I calculated the volume per atom, density and shear modulus of 16 crystals that contain tellurium with rVV10 in the unnamed plane-wave code. The results are in the table.

```
crystal      structure  volume per atom (Å³)  density (g/cm³)  shear modulus (GPa)
W2Te3Se             Cm                  25.4            9.046                   29
W3Te2S4             P1                  21.5            8.007                   26
GeBi2Sb2Te7      P-3m1                  34.0            6.630                   22
PbSb2Te2S2        R-3m                  30.0            6.090                   22
Sb2Te2Se          R-3m                  32.2            5.951                   20
BiSb3Te6            Pm                  34.7            6.411                   20
BiSbTe3           P2/m                  35.2            6.732                   20
Sc4GeTe7         P-3m1                  30.3            5.231                   19
Ge4Te3Se          R-3m                  29.0            5.388                   17
Pb4TeSeS2           Pm                  30.9            7.380                   16
Ga4Te3Se            Pm                  30.2            5.090                   15
TeSe11              C2                  27.5            5.017                   15
ZrTeSe          P6_3mc                  29.0            5.678                   14
Te2H16C11          P-1                  10.1            2.280                    5
TeH8C13           P2/c                  11.3            1.947                    3
TeH4CN2         P2_1/c                  14.5            2.457                    3
```

Crystals with a higher shear modulus mostly have a higher density as well, though not without exceptions. Compare PbSb2Te2S2 with Pb4TeSeS2: shear modulus 22 GPa against 16 GPa, density 6.090 g/cm³ against 7.380 g/cm³. The shear modulus of PbSb2Te2S2 is higher, and still its density is lower. Likewise, the shear modulus of Sc4GeTe7 is higher than that of ZrTeSe (19 GPa and 14 GPa), yet its density is lower, with 5.231 g/cm³ for Sc4GeTe7 and 5.678 g/cm³ for ZrTeSe. The mean shear modulus is 4 GPa for the 3 crystals that contain carbon and 20 GPa for the remainder.